For 11 nitrogen-doped crystals, the distance to the site's neighbours and change in volume per atom were calculated with SevenNet-l3i5 in SevenNet 0.13.0. The values are given below.

```
crystal    crystal structure                                                               defect  mean distance to neighbours (Å)  change in volume (%)
Na2CuAgO4                P-1                                            N-doped, cell of 24 atoms                           1.9342                  0.80
CaIrO3                  Cmcm                                            N-doped, cell of 30 atoms                           1.9117                  0.14
Ba2Nb5O9              P4/mmm                                            N-doped, cell of 32 atoms                           2.0546                  0.04
SiC                 wurtzite  N-doped, +1.5% biaxial strain in the (0001) plane, cell of 36 atoms                           1.9266                 −0.02
MgZnO2                 P-6m2                                            N-doped, cell of 32 atoms                           2.0561                  0.20
K2O             antifluorite                                            N-doped, cell of 24 atoms                           2.8962                  1.98
LaB5C                   P4mm                                            N-doped, cell of 28 atoms                           1.7706                  0.14
ReWO6                 P4/mmm                                            N-doped, cell of 32 atoms                           1.8300                  0.27
CsAlO2                 Fd-3m                                            N-doped, cell of 32 atoms                           1.8684                  0.85
TiO2                      C2                                            N-doped, cell of 24 atoms                           1.8210                  1.06
ScZnGaO4                 R3m                                            N-doped, cell of 28 atoms                           2.1017                  0.52
```

The distance to the site's neighbours of N-doped K2O, 2.8962 Å, is the largest distance to the site's neighbours in the table. At the other end stands N-doped LaB5C with 1.7706 Å. In this set, the change in volume per atom and the distance to the site's neighbours appear unrelated.